The following table gives calculated volume per atom, lattice parameter c and density for 8 crystals of space group P4_222. The calculations used r2SCAN as implemented in VASP 6.6.1. The mean atomic mass is given by the composition alone and requires no calculation of the crystal.

| crystal | volume per atom (Å³) | c (Å) | density (g/cm³) | mean atomic mass (u) |
|---|---|---|---|---|
| InAuO | 20.684 | 4.559 | 8.8 | 109 |
| LiAuSb | 22.482 | 6.630 | 8.0 | 109 |
| InAgO | 20.373 | 4.882 | 6.5 | 80 |
| LiMgPdSn | 17.154 | 6.441 | 6.2 | 64 |
| InCuO | 17.734 | 4.415 | 6.1 | 65 |
| LiInO | 16.573 | 4.915 | 4.6 | 46 |
| NaInO | 21.249 | 4.887 | 4.0 | 51 |
| CaHF | 13.400 | 5.437 | 2.5 | 20 |

A higher mean atomic mass tends to go with a larger volume per atom, although not in every case. One departure from the trend concerns InAgO and NaInO. The mean atomic mass is 80 u for InAgO and 51 u for NaInO, while the volume per atom is 20.373 Å³ and 21.249 Å³ respectively, so the volume per atom of InAgO is smaller. The volume per atom increases steadily down the group in the series InCuO 17.734 Å³, InAgO 20.373 Å³, InAuO 20.684 Å³.